### Crystals that contain niobium compared by formation energy, density and volume per atom

The table lists the formation energy, density and volume per atom of 9 crystals that contain niobium, calculated with SevenNet-l3i5 in SevenNet 0.13.0. Unlike the other columns, the mean atomic mass comes from the formula, not from the calculations.

```
crystal             formation energy (eV/atom)  density (g/cm³)  mean atomic mass (u)  volume per atom (Å³)
ZrNbMo2 (P2/m)                          0.0191              8.8                    94                 17.79
NbW (Cmme)                             -0.0825             13.4                   138                 17.13
NbMn2Al (Heusler)                      -0.2945              7.0                    57                 13.58
NbAs2 (C2/m)                           -0.5391              7.3                    81                 18.49
Nb4AsP3 (C2)                           -0.9256              6.8                    67                 16.56
LiNbO2 (P-6m2)                         -1.8465              5.3                    33                 10.33
TiNbPb2O6 (P4/mmm)                     -2.1192              8.2                    65                 13.24
Sr2Nb2O7 (Cmc2_1)                      -2.8575              4.9                    43                 14.47
LuNbO4 (P-4m2)                         -2.9248              8.1                    55                 11.31
```

Of these, NbAs2 has the largest volume per atom (18.49 Å³) and LiNbO2 the smallest volume per atom (10.33 Å³). Where the volume per atom is larger, the mean atomic mass tends to be higher as well. Compare NbAs2 and NbW: NbAs2 has the larger volume per atom (18.49 Å³, 17.13 Å³), but the lower mean atomic mass (81 u, 138 u). The tendency fails for Sr2Nb2O7 and TiNbPb2O6 too. With 14.47 Å³ against 13.24 Å³, the volume per atom of Sr2Nb2O7 is larger, yet its mean atomic mass, 43 u, is lower than the 65 u found for TiNbPb2O6. For the 4 crystals that contain oxygen, the mean volume per atom is 12.34 Å³. For the rest it is 16.71 Å³.